Calculated minimum direct gaps of 10 crystals that contain hydrogen (mBJ, VASP). Structures were relaxed beforehand with PBEsol. The mean atomic mass requires no calculation, only the formula.

| crystal | structure | mean atomic mass (u) | minimum direct gap (eV) |
|---|---|---|---|
| KInH2Se2 | Pm | 52.31 | 1.197 |
| TaHO3 | R-3 | 45.99 | 4.201 |
| Cu4HN | P-43m | 44.87 | 0.157 |
| Ag2H2SO | Pm | 44.30 | 1.335 |
| Ba2Na2H3F3 | P-4m2 | 38.07 | 5.219 |
| V2CuHO6 | R3 | 26.24 | 0.446 |
| NaHO | P2_1/m | 13.33 | 6.917 |
| KMgH3 | cubic perovskite | 13.29 | 6.513 |
| ZnBe2H6 | C222 | 9.94 | 7.100 |
| NaBH4 | P4_2/nmc | 6.31 | 9.142 |

- A higher mean atomic mass tends to go with a smaller minimum direct gap, with some exceptions.
- Compared with V2CuHO6, TaHO3 has the higher mean atomic mass (45.99 u against 26.24 u), yet its minimum direct gap of 4.201 eV is larger than the 0.446 eV of V2CuHO6.
- Of all entries, NaBH4 has the largest minimum direct gap and Cu4HN the smallest minimum direct gap, at 9.142 eV and 0.157 eV.

Some of these crystals exist only on paper, and calculations of this kind do not show which can be made.